This table gives calculated values of the minimum direct gap, longitudinal speed of sound, shear modulus and maximum zone-centre phonon frequency without LO shift for 12 crystals that contain magnesium, obtained with PBEsol in VASP.

| crystal | structure | minimum direct gap (eV) | longitudinal speed of sound (km/s) | shear modulus (GPa) | max. phonon at Γ, no LO shift (cm⁻¹) |
|---|---|---|---|---|---|
| Mg2SeS | P4/mmm | 2.21 | 6.2 | 49.1 | 265.0 |
| MgZn4CdO6 | P2/m | 0.98 | 6.2 | 63.4 | 534.3 |
| MgHfB2O6 | R-3 | 5.07 | 6.9 | 82.0 | 1225.6 |
| MgSe | zinc blende | 2.52 | 4.6 | 15.1 | 271.0 |
| MgGa2O4 | spinel | 3.26 | 7.4 | 77.8 | 679.0 |
| Mg5TeSe4 | I-4m2 | 1.97 | 4.3 | 14.1 | 317.4 |
| Mg2HgTe2S | P3m1 | 0.62 | 3.5 | 13.3 | 285.3 |
| MgCdSi2P4 | I-4 | 1.33 | 6.4 | 36.3 | 477.8 |
| MgZnCd2S4 | Pm | 1.64 | 4.7 | 19.8 | 335.5 |
| MgSiAs2 | Pna2_1 | 1.54 | 5.2 | 26.6 | 400.7 |
| MgZn2SeS2 | Imm2 | 2.00 | 5.1 | 25.5 | 344.4 |
| KMgCl3 | cubic perovskite | 4.83 | 5.1 | 20.2 | 292.1 |

The longitudinal speed of sound is highest for MgGa2O4 (7.4 km/s) and lowest for Mg2HgTe2S (3.5 km/s). As a rule, a higher longitudinal speed of sound goes with a higher shear modulus, though not in every case. Compare MgCdSi2P4 (longitudinal speed of sound 6.4 km/s, shear modulus 36.3 GPa) with MgZn4CdO6 (longitudinal speed of sound 6.2 km/s, shear modulus 63.4 GPa). The longitudinal speed of sound is higher for MgCdSi2P4, but the shear modulus is lower, contrary to the tendency. The mean longitudinal speed of sound is 6.8 km/s for the 3 crystals that contain oxygen and 5.0 km/s for all others.